I ran 12 crystals that contain cobalt through VASP at the r2SCAN level. The table gives their density and volume per atom. The mean atomic mass only depends on the formula. It isn't one of the calculated values.

| crystal | density (g/cm³) | mean atomic mass (u) | volume per atom (Å³) |
|---|---|---|---|
| CoCuSn2 (P-3m1) | 8.49 | 89.97 | 17.6 |
| YFeCo (Imma) | 7.01 | 67.89 | 16.1 |
| Co4NiPdS8 (F-43m) | 5.22 | 46.95 | 14.9 |
| CoNi3Si8 (P4/mmm) | 4.99 | 38.31 | 12.7 |
| CoNi2 (fluorite) | 7.71 | 58.77 | 12.7 |
| Co6Pd2Si7Ge (Pm) | 6.97 | 52.23 | 12.4 |
| CoNiRu2Si4 (Cmmm) | 7.67 | 54.01 | 11.7 |
| AlGa2Co3 (P4/mmm) | 8.33 | 57.20 | 11.4 |
| CoSi (Pnma) | 6.37 | 43.51 | 11.3 |
| LaCoO3 (cubic perovskite) | 7.36 | 49.17 | 11.1 |
| CoRh2O4 (spinel) | 7.10 | 46.96 | 11.0 |
| Mg3CoF8 (C2/m) | 3.59 | 23.65 | 10.9 |

The density ranges from 3.59 g/cm³ for Mg3CoF8 to 8.49 g/cm³ for CoCuSn2. Crystals with a higher mean atomic mass mostly have a higher density as well. It's a tendency, not a rule. The trend breaks for YFeCo and CoNiRu2Si4. Their mean atomic masses are 67.89 u and 54.01 u, their densities 7.01 g/cm³ and 7.67 g/cm³. So YFeCo has the higher mean atomic mass but a lower density. YFeCo comes out less dense than CoNiRu2Si4. Its atoms are heavier, but its volume per atom is larger: 16.1 Å³ against 11.7 Å³. That is the whole reason. Co6Pd2Si7Ge does not follow the tendency either, compared with CoRh2O4. Its mean atomic mass is higher, at 52.23 u against 46.96 u. Its density is lower, though, at 6.97 g/cm³ against 7.10 g/cm³.